**Computed values of formation energy and Debye temperature for crystals of two elements**

The following table contains formation energy and Debye temperature for 12 crystals of two elements. The values were calculated with Quantum ESPRESSO at the PBE level.

| crystal | formation energy (eV/atom) | elastic Debye temperature (K) |
|---|---|---|
| SiSn (zinc blende) | 0.152 | 317.92 |
| CuPd3 (Cu3Au type) | -0.065 | 300.84 |
| SrSi2 (P4_332) | -0.369 | 343.43 |
| Pd3Pt (Cu3Au type) | -0.018 | 254.75 |
| PbTe (rock salt) | -0.415 | 176.65 |
| CoAg3 (Cu3Au type) | 0.362 | 238.91 |
| NiO (R-3m) | -0.596 | 521.77 |
| Al2Cu (antifluorite) | -0.192 | 482.62 |
| Si3N4 (I-43d) | -0.997 | 1020.50 |
| Li2O (antifluorite) | -1.851 | 943.06 |
| SiGe (P-6m2) | 0.031 | 446.03 |
| TiB2 (P6/mmm) | -1.064 | 1207.64 |

The highest formation energy in the table is found for CoAg3 (0.362 eV/atom), the lowest for Li2O (-1.851 eV/atom). Crystals with a higher Debye temperature tend to have a lower formation energy. Against this trend, the formation energy of SiGe (0.031 eV/atom) is higher than that of PbTe (-0.415 eV/atom), even though the Debye temperature of SiGe (446.03 K) is higher than that of PbTe (176.65 K).